### Refractive index, mean nearest-neighbour distance, static permittivity and minimum optical phonon frequency in crystals that contain aluminium

Below are 6 crystals that contain aluminium. For each, the table gives refractive index, mean nearest-neighbour distance, static permittivity and minimum optical phonon frequency, calculated with PBEsol in Quantum ESPRESSO.

| crystal | structure | long-wavelength refractive index | mean nearest-neighbour distance (Å) | static relative permittivity | min. optical phonon at Γ (cm⁻¹) |
|---|---|---|---|---|---|
| KAlMo2O8 | P-3m1 | 1.76 | 1.8563 | 7.0 | 41 |
| LiAlTe2 | I-42d | 2.53 | 2.6512 | 8.4 | 45 |
| AlAgO2 | R-3m | 2.45 | 1.9642 | 10.8 | 99 |
| InAlN2 | I-42d | 2.49 | 1.9651 | 10.9 | 146 |
| AlGa2InP4 | P-42m | 3.20 | 2.3893 | 12.6 | 78 |
| AlGa2InP4 | P-4m2 | 3.20 | 2.3869 | 12.6 | 68 |

Crystals with a larger mean nearest-neighbour distance mostly have a higher refractive index as well. The trend is not strict. Not every crystal fits. LiAlTe2 has a larger mean nearest-neighbour distance than AlGa2InP4 (P-4m2) (2.6512 Å against 2.3869 Å), but a lower refractive index (2.53 against 3.20). Mean nearest-neighbour distance spans from 1.8563 Å for KAlMo2O8 to 2.6512 Å for LiAlTe2. So LiAlTe2 has the largest mean nearest-neighbour distance and KAlMo2O8 the smallest mean nearest-neighbour distance.